The table below lists elastic constant C12 and lattice parameter a for 9 crystals with the Heusler structure. All values were calculated with MACE-MPA-0 in MACE.

| crystal | C12 (GPa) | a (Å) |
|---|---|---|
| AlCo2Mo | 239.18 | 5.8475 |
| Lu2MgGa | 45.05 | 7.1832 |
| FeCoNi2 | 200.62 | 5.6729 |
| Lu2MgIn | 47.75 | 7.4004 |
| MgNi2Sn | 101.58 | 6.1655 |
| Lu2MgAl | 45.85 | 7.2256 |
| MnInNi2 | 121.52 | 6.0771 |
| V2CrFe | 162.17 | 5.7850 |
| Ba2NdIn | 23.42 | 8.6113 |

Among these crystals, AlCo2Mo has the highest elastic constant C12 (239.18 GPa) and Ba2NdIn the lowest (23.42 GPa). As a general tendency, the lattice parameter a is smaller in crystals whose elastic constant C12 is higher. Lu2MgIn and Lu2MgGa go against this trend: Lu2MgIn has the higher elastic constant C12 of the two (47.75 GPa against 45.05 GPa), yet its lattice parameter a is larger (7.4004 Å against 7.1832 Å). The series Lu2MgAl 45.85 GPa, Lu2MgGa 45.05 GPa, Lu2MgIn 47.75 GPa gives an elastic constant C12 without a consistent direction.